The following table gives defect formation energy, maximum shift of a host atom and outward shift of the neighbours for 11 copper vacancies in crystals that contain oxygen. These are calculated values, obtained with MACE at the MACE-MPA-0 level.

```
crystal        crystal structure                                      defect  defect formation energy (eV)  max. shift of a host atom (Å)  mean outward shift of neighbours (Å)
NaLiCu2O4                    P-1  Cu vacancy (site 1 of 2), cell of 23 atoms                         4.000                           0.95                                 0.172
CdCu3O4                     P3m1  Cu vacancy (site 3 of 3), cell of 31 atoms                         1.531                           0.72                                 0.363
Li2CuO2                     Immm                Cu vacancy, cell of 24 atoms                         1.522                           0.33                                 0.162
CuSnO2                        Pm  Cu vacancy (site 1 of 3), cell of 23 atoms                         1.050                           0.32                                 0.165
InCu3O2                     R-3m                Cu vacancy, cell of 23 atoms                        -0.171                           0.32                                -0.015
Ba2LaTaCu2O8              P4/mmm                Cu vacancy, cell of 27 atoms                         0.976                           0.19                                 0.162
CdCu2SnO4                   P312                Cu vacancy, cell of 23 atoms                         0.884                           0.17                                 0.089
SrCaCu2O4                 P4/mmm                Cu vacancy, cell of 31 atoms                         1.028                           0.13                                 0.127
Ba2Ca2Cu3HgO8             P4/mmm  Cu vacancy (site 2 of 2), cell of 31 atoms                         1.190                           0.11                                 0.106
InCu7O4                     P2/m  Cu vacancy (site 4 of 4), cell of 23 atoms                        -0.140                           0.10                                -0.001
ScIn2Cu3O6                  C2/m  Cu vacancy (site 1 of 2), cell of 35 atoms                         0.739                           0.08                                 0.082
```

At the top of the range for defect formation energy is the Cu vacancy in NaLiCu2O4, with 4.000 eV. At the bottom is the Cu vacancy in InCu3O2, with -0.171 eV. Crystals whose defect formation energy is higher mostly show a larger outward shift of the neighbours as well. The Cu vacancy in Ba2Ca2Cu3HgO8 and the Cu vacancy in Ba2LaTaCu2O8 are an exception: the defect formation energy of the Cu vacancy in Ba2Ca2Cu3HgO8 is higher (1.190 eV against 0.976 eV), but its outward shift of the neighbours of 0.106 Å is smaller than that of the Cu vacancy in Ba2LaTaCu2O8 (0.162 Å). For the 3 entries that contain indium, the mean defect formation energy is 0.143 eV. The remaining entries have a mean of 1.523 eV. A similar defect formation energy does not guarantee a similar outward shift of the neighbours. The Cu vacancy in CdCu3O4 (1.531 eV) and the Cu vacancy in Li2CuO2 (1.522 eV) have outward shifts of the neighbours of 0.363 Å and 0.162 Å respectively.